On the mean nearest-neighbour distance and density of crystals of space group C2/m that contain carbon

The following table lists 18 crystals of space group C2/m that contain carbon together with their mean nearest-neighbour distance and density, values that were obtained from PBE calculations carried out in VASP 6.6.1. The column of mean atomic masses stands apart from the rest, as these values follow from the formula rather than from the calculations.

```
crystal	mean atomic mass (u)	mean nearest-neighbour distance (Å)	density (g/cm³)
Mn4AlGaC4	36.45	1.924	5.76
Li2Se3C	43.80	2.137	3.09
Ag2CO3	45.96	1.699	5.44
HfTi3C4	46.27	2.176	7.11
HfTiCN	63.09	2.171	9.44
Hf3Ti2NbC6	66.35	2.239	9.54
ZrHf2CrC4	68.53	2.235	9.67
ZrHf2MoC4	74.02	2.263	10.23
TaNbC2	74.47	2.225	10.99
TaMoC2	75.23	2.158	11.47
ZrTa2C3	81.53	2.252	11.52
ZrHf2WC4	85.01	2.255	11.77
ZrHf5C6	87.98	2.322	11.57
ZrTa5C6	89.00	2.238	12.88
TiTa4NbC4	91.26	2.172	11.93
Ta4NbVC4	91.57	2.161	12.17
Ta4NbCrC4	91.67	2.155	12.20
W6C5	105.74	2.157	15.86
```

There is a general tendency for the mean atomic mass to increase along with the density: a higher density usually goes together with a higher mean atomic mass. An exception can be seen in ZrTa5C6 compared with Ta4NbVC4, since ZrTa5C6 has a higher density (12.88 g/cm³ as opposed to 12.17 g/cm³) but a lower mean atomic mass (89.00 u as opposed to 91.57 u). The lower density of Ta4NbVC4 compared with ZrTa5C6, despite its heavier atoms, follows from the volume per atom, which is 12.494 Å³ for Ta4NbVC4 and only 11.478 Å³ for ZrTa5C6. A steady rise in the density is found along ZrHf2CrC4 9.67 g/cm³, ZrHf2MoC4 10.23 g/cm³, ZrHf2WC4 11.77 g/cm³, where one element is exchanged for the next one down its group.